We calculate the maximum shift of a host atom and outward shift of the neighbours of 11 point defects in crystals that contain caesium. We use PBE and run the calculations in VASP. The table below shows the results.

| crystal | crystal structure | defect | max. shift of a host atom (Å) | mean outward shift of neighbours (Å) |
|---|---|---|---|---|
| Cs5AgSe3 | P-62m | Ag-on-Cs antisite (3-fold site), cell of 27 atoms | 0.76 | -0.73 |
| CsLiSO4 | P6_3 | O vacancy (5-fold site), cell of 27 atoms | 0.29 | -0.15 |
| CsI | CsCl type | I vacancy, cell of 31 atoms | 0.03 | 0.01 |
| CsRb | P4/mmm | Cs-on-Rb antisite, cell of 32 atoms | 0.07 | 0.04 |
| CsMgCl3 | P6_3/mmc | Cs vacancy, cell of 29 atoms | 0.06 | 0.04 |
| CsRbGeF6 | F-43m | Cs-on-Rb antisite, cell of 36 atoms | 0.05 | 0.05 |
| Cs2CrAgCl6 | P-3m1 | Cl vacancy, cell of 29 atoms | 0.38 | 0.05 |
| Cs2InAgCl6 | Fm-3m | Cs vacancy, cell of 29 atoms | 0.10 | 0.06 |
| Cs3TeF | Pm-3m | Te vacancy, cell of 34 atoms | 0.10 | 0.08 |
| CsTeSeO6 | Imma | Te vacancy, cell of 35 atoms | 0.32 | 0.12 |
| CsLiBr2 | P4/nmm | Li vacancy, cell of 31 atoms | 0.27 | 0.18 |

The maximum shift of a host atom ranges from 0.03 Å for the I vacancy in CsI to 0.76 Å for the Ag-on-Cs antisite in Cs5AgSe3. We find no clear link between the outward shift of the neighbours and the maximum shift of a host atom in these crystals. The 3 crystals that contain silver have a mean maximum shift of a host atom of 0.41 Å. The others have a mean of 0.15 Å.